Overview of isotopically pure lattice thermal conductivity at 300 K and Young's modulus in crystals of space group P3m1 that contain phosphorus

Each of the 9 crystals of space group P3m1 that contain phosphorus in the table was calculated with PBEsol in VASP, and the columns give the resulting isotopically pure lattice thermal conductivity at 300 K and Young's modulus.

\begin{tabular}{lrr}
\hline
crystal & lattice thermal conductivity at 300 K, single isotopes (W/(m K)) & Young's modulus (GPa) \\
\hline
Ga2InP3 & 38.4 & 109.81 \\
InBSbP & 33.4 & 118.16 \\
Al2InP3 & 30.9 & 103.42 \\
AlGaBP3 & 28.2 & 150.09 \\
CaMg2AsP & 5.3 & 98.23 \\
GaInP2 & 42.5 & 100.20 \\
Al3Ga3AsP5 & 38.6 & 117.91 \\
Al2BP3 & 28.8 & 138.97 \\
Al4AsP3 & 41.8 & 108.76 \\
\hline
\end{tabular}

The highest Young's modulus in the table belongs to AlGaBP3 (150.09 GPa), the lowest to CaMg2AsP (98.23 GPa). The data give no sign of a clear connection between Young's modulus and isotopically pure lattice thermal conductivity at 300 K. The 3 crystals that contain boron have a mean Young's modulus of 135.74 GPa, the others a mean of 106.39 GPa.